### Calculated mean nearest-neighbour distance and surface energy for films with (010) faces

We calculated the mean nearest-neighbour distance and surface energy of 12 films with (010) faces with PET-OMat-S, using UPET, and list them in the table.

| crystal | crystal structure | film | mean nearest-neighbour distance (Å) | surface energy (J/m²) |
|---|---|---|---|---|
| WMo(010) | Cmmm | 11.1 Å | 2.69 | 3.012 |
| CeSi(010) | Pnma | 3.8 Å | 2.66 | 0.877 |
| TiSi(010) | Cmmm | 12.6 Å | 2.64 | 1.031 |
| NiCu5(010) | C2/m | 15.1 Å | 2.50 | 1.753 |
| Sc2S3(010) | C2/m | 5.5 Å | 2.48 | 0.528 |
| NiRuGe2(010) | Pmn2_1 | 16.8 Å | 2.43 | 1.986 |
| RuAs2(010) | Pnnm | 9.3 Å | 2.43 | 1.204 |
| AlGaInP3(010) | Cm | 7.9 Å | 2.39 | 0.712 |
| ZrHfC2(010) | Pmmn | 4.6 Å | 2.22 | 1.697 |
| ScInN2(010) | C2/m | 6.5 Å | 2.13 | 1.833 |
| Ta3CN2(010) | Amm2 | 18.3 Å | 2.08 | 2.750 |
| ZrHfO4(010) | Cmmm | 10.4 Å | 2.04 | 1.093 |

The mean nearest-neighbour distance does not follow the surface energy in any clear way here.